**Calculated band gaps for crystals that contain bismuth**

The band gaps of 13 crystals that contain bismuth follow. They were calculated with VASP, using PBEsol. A relaxation with r2SCAN preceded these calculations. Mean atomic mass comes from the chemical formula alone, not from the calculations.

```json
[
  {"crystal": "Ca2NbBiO6", "structure": "Amm2", "band gap (eV)": 3.181, "mean atomic mass (u)": 47.8},
  {"crystal": "Sr2NbBiO6", "structure": "Amm2", "band gap (eV)": 3.348, "mean atomic mass (u)": 57.3},
  {"crystal": "Ba2NbBiO6", "structure": "Amm2", "band gap (eV)": 0.606, "mean atomic mass (u)": 67.3},
  {"crystal": "Cs2RbBiF6", "structure": "Fm-3m", "band gap (eV)": 4.663, "mean atomic mass (u)": 67.4},
  {"crystal": "NbPb2BiO6", "structure": "Amm2", "band gap (eV)": 1.698, "mean atomic mass (u)": 81.2},
  {"crystal": "BiS2", "structure": "C2/m", "band gap (eV)": 1.026, "mean atomic mass (u)": 91.0},
  {"crystal": "Sr4Bi2PN", "structure": "Amm2", "band gap (eV)": 0.000, "mean atomic mass (u)": 101.7},
  {"crystal": "InB2Bi2As", "structure": "Cm", "band gap (eV)": 0.000, "mean atomic mass (u)": 104.9},
  {"crystal": "Al2InBi2As", "structure": "Cm", "band gap (eV)": 0.000, "mean atomic mass (u)": 110.3},
  {"crystal": "ZrCoBi", "structure": "half-Heusler", "band gap (eV)": 0.989, "mean atomic mass (u)": 119.7},
  {"crystal": "Ga2InBi2As", "structure": "Cm", "band gap (eV)": 0.000, "mean atomic mass (u)": 124.5},
  {"crystal": "La4BiSb3", "structure": "Pm-3m", "band gap (eV)": 0.000, "mean atomic mass (u)": 141.2},
  {"crystal": "YPtBi", "structure": "half-Heusler", "band gap (eV)": 0.000, "mean atomic mass (u)": 164.3}
]
```

- Series: Ca2NbBiO6 3.181 eV, Sr2NbBiO6 3.348 eV, Ba2NbBiO6 0.606 eV. One element is replaced by the next one down its group. The band gap shows no steady trend.
- In most cases a larger band gap goes with a lower mean atomic mass. This is a tendency, not a law.
- Not every pair fits. For ZrCoBi the band gap is 0.989 eV and the mean atomic mass is 119.7 u. For Sr4Bi2PN they are 0.000 eV and 101.7 u. The mean atomic mass of ZrCoBi is higher, although its band gap is larger.
- Cs2RbBiF6 is also an exception. Its band gap is larger than that of Ca2NbBiO6, 4.663 eV against 3.181 eV. Yet its mean atomic mass is higher: 67.4 u against 47.8 u.
- Of the crystals listed, 3 contain indium. Mean band gap: 0.000 eV. Mean for the remainder: 1.551 eV.

Band gaps calculated with PBEsol are usually smaller than measured ones. Whether each crystal can be made remains open. Some appear only on paper.